Films that contain magnesium: electron affinity and ionisation energy

Listed below are 7 films that contain magnesium together with their electron affinity and ionisation energy. All values were obtained from revPBE calculations performed in SIESTA 5.4.2. Prior to these calculations, all structures had been relaxed using PBEsol.

```
crystal          crystal structure    film  electron affinity (eV)  ionisation energy (eV)
La2MgTiO6(010)              P2_1/c  11.1 Å                     2.5                    5.50
Mg2CdO3(100)                  C2/m  13.2 Å                     2.5                    4.42
MgSiO3(001)                   C2/m   5.5 Å                     3.3                    6.21
Mg2SiSnN4(100)                 I-4  11.8 Å                     4.6                    4.85
MgGeO3(100)                   C2/m  12.4 Å                     4.5                    7.64
MgSnAs2(11-20)                 R3m   4.3 Å                     3.9                    5.28
Mg6Te5Se(10-10)              P-3m1  10.7 Å                     4.4                    4.58
```

No systematic connection between the electron affinity and the ionisation energy is apparent in these data. Separating the 4 crystals that contain oxygen from the others gives mean values of the electron affinity of 3.2 eV and 4.3 eV, respectively.